## Results for crystals of space group Imm2 that contain rhodium: Young's modulus, Poisson's ratio, volume per atom and longitudinal speed of sound

Below are the Young's modulus, Poisson's ratio, volume per atom and longitudinal speed of sound for 7 crystals of space group Imm2 that contain rhodium. I obtained every value from MACE-MPA-0 calculations run in MACE.

```
crystal    Young's modulus (GPa)  Poisson's ratio  volume per atom (Å³)  longitudinal speed of sound (km/s)
Ta2AlRhO8                    230             0.30                 11.11                                6.37
NbRhIr2O8                    168             0.38                 11.42                                6.05
CoNi3Rh                      265             0.30                 11.76                                6.07
Co3NiRh                      270             0.28                 11.78                                6.04
Al2CoRh                      269             0.27                 12.64                                6.90
PdRh7Mo                      324             0.29                 14.49                                5.98
Pd3Rh5Mo                     265             0.30                 14.68                                5.55
```

On the whole, a lower Young's modulus is mostly found in the crystals whose Poisson's ratio is higher. The trend does not hold for PdRh7Mo and Al2CoRh. Although the Poisson's ratio of PdRh7Mo is higher (0.29 compared with 0.27), its Young's modulus of 324 GPa is higher than the 269 GPa of Al2CoRh. Among the crystals that contain cobalt, 3 in all, the Poisson's ratio averages 0.28, against 0.32 for the others.